Band gap, effective electron mass and effective hole mass for a set of crystals that contain selenium

For 14 crystals that contain selenium, the band gap, effective electron mass and effective hole mass were calculated in VASP at the PBE+D3 level and are listed below. As a caveat, a calculation of this type cannot confirm that all of these crystals can be made. Some are known only on paper.

| crystal | structure | band gap (eV) | electron mass (mₑ) | hole mass (mₑ) |
|---|---|---|---|---|
| ZnBe3SeS3 | R3m | 1.500 | 0.4 | 0.442 |
| Be3CdSeS3 | R3m | 0.857 | 0.4 | 0.473 |
| In2SeS | P-6m2 | 0.448 | 0.1 | 0.171 |
| Ga4TeSeS2 | P3m1 | 0.382 | 0.1 | 0.247 |
| CdSe | wurtzite | 0.624 | 0.1 | 0.187 |
| Na2Se | antifluorite | 2.147 | 0.2 | 0.763 |
| In4Se3S | P3m1 | 0.378 | 0.1 | 0.143 |
| Al2SeS | R3m | 1.353 | 0.5 | 0.573 |
| ZnCd3Se4 | P-43m | 0.699 | 0.1 | 0.172 |
| Al4Se3S | P3m1 | 1.211 | 0.5 | 0.503 |
| LiSbSe2 | R-3m | 0.582 | 0.2 | 0.693 |
| Al2SeS | P-6m2 | 1.270 | 0.5 | 0.557 |
| SiSe2 | Ibam | 1.615 | 0.7 | 1.353 |
| Ga3InSe4 | P3m1 | 0.518 | 0.1 | 0.178 |

Where effective electron mass is larger, band gap is usually larger too. Against the tendency, Al4Se3S shows a larger effective electron mass than Na2Se (0.5 mₑ vs. 0.2 mₑ), while its band gap is smaller (1.211 eV vs. 2.147 eV). Of all entries, Na2Se has the largest band gap at 2.147 eV, while In4Se3S has the smallest at 0.378 eV. Averaged over the 3 crystals that contain indium, the band gap is 0.448 eV, against 1.113 eV for the rest.